### Crystals of two elements: mean nearest-neighbour distance and density

We calculated the mean nearest-neighbour distance and density of 7 crystals of two elements. The method was optB86b-vdW, and the program was VASP. The column for mean atomic mass needs no calculation. The formula of each crystal determines it.

```
crystal    structure  mean nearest-neighbour distance (Å)  density (g/cm³)  mean atomic mass (u)
BaSe3           C2/m                               2.8276            5.393                    94
GeSn            C2/m                               2.7794            6.764                    96
ZrTe       rock salt                               2.9224            7.279                   109
NbTe2      CdI2 type                               2.8039            7.290                   116
AlRh       CsCl type                               2.5878            8.084                    65
NiCu          P4/mmm                               2.4863            9.177                    61
LaIr2    cubic Laves                               2.8787           15.232                   174
```

Of all crystals listed, ZrTe has the largest mean nearest-neighbour distance (2.9224 Å). NiCu has the smallest mean nearest-neighbour distance (2.4863 Å). Crystals with a larger mean nearest-neighbour distance tend to have a higher mean atomic mass. The trend is not strict. BaSe3 and GeSn run against this trend. BaSe3 has the larger mean nearest-neighbour distance (2.8276 Å against 2.7794 Å). Yet its mean atomic mass is lower, at 94 u against 96 u.